The table lists 6 crystals that contain bismuth with their elastic constant C33 and formation energy. We calculate all values with optB88-vdW in CP2K.

| crystal | structure | C33 (GPa) | formation energy (eV/atom) |
|---|---|---|---|
| BiSbBr6 | R3 | 20.08 | -0.980 |
| Bi2Te2Se | R-3m | 33.42 | -0.338 |
| KZnBi | P4/nmm | 32.07 | -0.314 |
| BiSbTe2Se | R3m | 33.51 | -0.239 |
| AlGaBi2 | P3m1 | 78.47 | -0.002 |
| HgSiBiN | P3m1 | 110.14 | 0.458 |

As a rule, a higher elastic constant C33 comes with a higher formation energy. The rule is a tendency, not a law. KZnBi has an elastic constant C33 of 32.07 GPa and a formation energy of -0.314 eV/atom. Bi2Te2Se has a higher elastic constant C33, 33.42 GPa. Its formation energy, -0.338 eV/atom, is nonetheless lower. This pair goes against the trend. BiSbBr6 shows the lowest elastic constant C33, 20.08 GPa. HgSiBiN shows the highest, 110.14 GPa.